The formation energies in this table come from PBE calculations in VASP 6.6.1 and cover 8 crystals that contain carbon. The mean atomic mass column comes from the chemical formula alone.

| crystal | structure | formation energy (eV/atom) | mean atomic mass (u) |
|---|---|---|---|
| V2IrC2 | Cmcm | 0.05 | 64 |
| GeSnPb8C6 | F-43m | 1.32 | 120 |
| SnC3 | R3m | 1.50 | 39 |
| CO2 | P6_222 | -0.61 | 15 |
| DyCo4C4 | P4_2/n | 0.08 | 50 |
| Cr6Co6C | Fd-3m | 0.12 | 52 |
| TaGaC2 | R3m | 0.25 | 69 |
| Si4GeSn2C5 | P3m1 | 0.37 | 40 |

Knowing the mean atomic mass of a crystal here tells you little about its formation energy. Formation energy ranges from -0.61 eV/atom for CO2 up to 1.50 eV/atom for SnC3.